Calculated formation energy and volume per atom for 13 crystals of four elements. Method: PBE. Code: VASP.

```
crystal     structure  formation energy (eV/atom)  volume per atom (Å³)
TbCoIrGe2      P4/nmm                      −0.620                 17.27
CaCdC2O6       P2_1/c                      −1.825                 12.68
LaCoAsO        P4/nmm                      −1.881                 17.43
SnSb2P2I2         R3m                       0.067                 29.01
PrIn3CdCo        Cmcm                      −0.256                 22.81
MgZn2Se2S       P-3m1                      −0.677                 18.94
Dy3GaNiS7        P6_3                      −1.762                 20.35
SiGeP8C4        P-43m                       1.348                 56.48
KScCd2F8           Cm                      −2.763                 19.42
Ce4Cu2AuPd       Pmmm                      −0.305                 21.57
ScAl2InN4        P3m1                      −0.981                 12.94
YAl3P2N2           Cm                      −0.902                 16.70
LaYCr2O6           R3                      −2.784                 11.60
```

Largest value of formation energy is for SiGeP8C4 (1.348 eV/atom). Smallest is for LaYCr2O6 (−2.784 eV/atom). Crystals with a higher formation energy mostly have a larger volume per atom too. Not without exceptions. TbCoIrGe2 is an exception with respect to Dy3GaNiS7. Its formation energy is higher (−0.620 eV/atom against −1.762 eV/atom), but its volume per atom is smaller (17.27 Å³ against 20.35 Å³). Of these crystals, 3 contain phosphorus. Their formation energies average 0.171 eV/atom, against −1.385 eV/atom for the others.